Crystals of space group C2/m: density and mean nearest-neighbour distance

The density and mean nearest-neighbour distance given here for 10 crystals of space group C2/m are computed values. They come from PBEsol calculations carried out with Quantum ESPRESSO. The mean atomic mass in the table comes from the formula alone. No calculation was needed for it.

```
crystal    density (g/cm³)  mean atomic mass (u)  mean nearest-neighbour distance (Å)
W4Mo                  17.7                 166.3                                 2.72
Co3Ni2                 9.4                  58.8                                 2.43
Ni3Sn2Sb2              8.8                  93.9                                 2.58
ZrTi2N3                6.2                  38.2                                 2.10
LiNiO2                 4.9                  24.4                                 1.94
Na2MoO3                4.7                  31.7                                 2.08
V2ZnO6                 4.5                  29.3                                 1.74
LiCrO2                 4.5                  22.7                                 2.00
Rb2MoO4                4.0                  47.3                                 2.07
Li5NbO5                3.3                  18.9                                 1.95
```

In this table, mean atomic mass and mean nearest-neighbour distance mostly rise together. A few crystals may depart from this. V2ZnO6 and LiCrO2 run against this trend. V2ZnO6 has the higher mean atomic mass (29.3 u against 22.7 u). Yet its mean nearest-neighbour distance is smaller, at 1.74 Å against 2.00 Å. The mean nearest-neighbour distance of W4Mo is the largest in this set, at 2.72 Å. At the other end, V2ZnO6 has a mean nearest-neighbour distance of 1.74 Å.